Density, formation energy and volume per atom in crystals of space group I422

VASP calculations with PBEsol provided the density, formation energy and volume per atom of the 14 crystals of space group I422 in the table. Unlike the other columns, the mean atomic mass is obtained directly from the formula and not from the calculations.

```
crystal     mean atomic mass (u)  density (g/cm³)  formation energy (eV/atom)  volume per atom (Å³)
MnFeSi4                       37            5.058                     −0.3795                 12.21
Ga3TlS4                       68            5.227                     −0.5401                 21.52
GaIn3Se4                      91            5.975                     −0.3750                 25.36
Ta2Se8I                      102            6.550                     −0.5646                 25.82
Al4CuIr                       61            6.705                     −0.4315                 15.01
V10SiPbB4                     49            7.010                     −0.4820                 11.67
Cr4BC                         38            7.197                     −0.2324                  8.88
SrCaNi8Sn4                    77            7.789                     −0.3714                 16.33
MnFeGe4                       67            7.987                     −0.1527                 13.90
In4CuAg                      105            8.525                     −0.0183                 20.48
In4NiCu                       97            8.702                     −0.0860                 18.50
In4NiAg                      104            8.754                     −0.0643                 19.78
MnFeSn4                       98            8.803                     −0.0645                 18.41
MnFePb4                      157           11.930                      0.2664                 21.80
```

A higher mean atomic mass tends to accompany a larger volume per atom, though not in every case. Although In4NiAg has a higher mean atomic mass than GaIn3Se4 (104 u and 91 u), its volume per atom of 19.78 Å³ is smaller than the 25.36 Å³ of GaIn3Se4.

Another exception concerns MnFeSn4 and Ga3TlS4. The mean atomic mass of MnFeSn4, 98 u, is higher than that of Ga3TlS4, 68 u, yet the volume per atom of MnFeSn4, 18.41 Å³, is smaller than that of Ga3TlS4, 21.52 Å³. The mean atomic mass of Ga3TlS4 (68 u) is close to that of MnFeGe4 (67 u). Their volume per atom, however, differs clearly, at 21.52 Å³ and 13.90 Å³.